# Calculated effective electron mass, effective hole mass and minimum direct gap of crystals that contain zirconium

For 14 crystals that contain zirconium I ran GLLB-SC calculations in GPAW. The table shows the resulting effective electron mass, effective hole mass and minimum direct gap. For the structures I used PBE relaxations done in advance, with a different method from the one used here. The average atomic mass is fixed by the formula, so it doesn't depend on the calculations.

```
crystal,structure,electron mass (mₑ),mean atomic mass (u),hole mass (mₑ),minimum direct gap (eV)
ZrGe3O8,C222,0.4,36,2.695,4.346
ZrO2,Pbcn,1.5,41,2.627,7.411
Zr2HfGeO8,Imm2,0.7,47,2.401,4.629
Zr2SiGeO8,I-4,1.5,34,1.864,7.065
ZrSi5N8,Pm,1.1,25,1.439,4.699
ZrSn3S8,R-3m,0.5,59,1.057,1.789
PbZrO3,I4/mcm,0.4,69,0.878,4.313
Zr3N4,Fd-3m,0.4,47,0.781,2.244
PbZrO3,Amm2,0.4,69,0.734,5.051
Zr3PtS8,R-3m,0.4,60,0.712,1.349
Zr2SnN4,Imma,0.4,51,0.706,2.991
Mg2ZrTiS6,R3,1.6,38,0.688,2.365
ZrSi5C6,P3m1,0.5,25,0.424,1.562
ZrPtGe,half-Heusler,0.9,120,0.344,2.093
```

ZrGe3O8 has the largest effective hole mass in the table at 2.695 mₑ, and ZrPtGe has the smallest effective hole mass at 0.344 mₑ. As a rough trend, the entries with a larger minimum direct gap also have a larger effective hole mass. I'd point to Zr2SnN4 and ZrSn3S8 as one exception. The minimum direct gap is 2.991 eV for Zr2SnN4 and 1.789 eV for ZrSn3S8, while the effective hole mass is 0.706 mₑ for Zr2SnN4 and 1.057 mₑ for ZrSn3S8, so the effective hole mass of Zr2SnN4 is smaller despite its larger minimum direct gap. A further case is Zr2SiGeO8 against ZrGe3O8. Although Zr2SiGeO8 has the larger minimum direct gap (7.065 eV vs. 4.346 eV), the effective hole mass of Zr2SiGeO8 is smaller than that of ZrGe3O8, 1.864 mₑ vs. 2.695 mₑ. The mean effective hole mass is 1.866 mₑ among the 6 crystals that contain oxygen, against 0.769 mₑ among those that don't.